**Calculated Young's modulus and volume per atom for a set of crystals that contain nitrogen**

Here we give the Young's modulus and volume per atom for 14 crystals that contain nitrogen. These are calculated values, obtained with PET-OMat-S in UPET. Keep in mind that the mean atomic mass is taken from the formula and is not an output of the calculations.

| crystal | structure | mean atomic mass (u) | Young's modulus (GPa) | volume per atom (Å³) |
|---|---|---|---|---|
| WN2 | P-6m2 | 70.6 | 534 | 9.71 |
| Ta3Nb3C4N2 | C2 | 74.8 | 369 | 12.07 |
| YAl3N4 | Cmmm | 28.2 | 330 | 10.10 |
| Sc6AlInN8 | P2/m | 32.7 | 314 | 11.35 |
| Al5Ga2N7 | R3m | 26.6 | 293 | 10.96 |
| GaFe3N | Pm-3m | 50.3 | 273 | 10.27 |
| YScAlN3 | C2/m | 33.8 | 244 | 11.65 |
| GaIn2N3 | Cmc2_1 | 56.9 | 168 | 14.53 |
| Al2GaIn9N12 | P31m | 55.2 | 159 | 14.79 |
| Y2ScAlIn4N8 | P3m1 | 51.3 | 124 | 15.78 |
| Ga6As3PN2 | P31m | 58.5 | 117 | 18.74 |
| Al2In6SbN7 | Cm | 60.2 | 96 | 16.43 |
| InN | NiAs type | 64.4 | 94 | 13.47 |
| BaNa2BrN | P4/mmm | 55.4 | 47 | 25.89 |

Of all the crystals in the table, WN2 has the highest Young's modulus (534 GPa) and BaNa2BrN has the lowest Young's modulus (47 GPa). Crystals with a higher Young's modulus tend to have a smaller volume per atom, though not without exceptions. The rule does not hold for every pair. Although Ta3Nb3C4N2 has the higher Young's modulus (369 GPa, compared with 273 GPa for GaFe3N), its volume per atom of 12.07 Å³ is larger than the 10.27 Å³ of GaFe3N.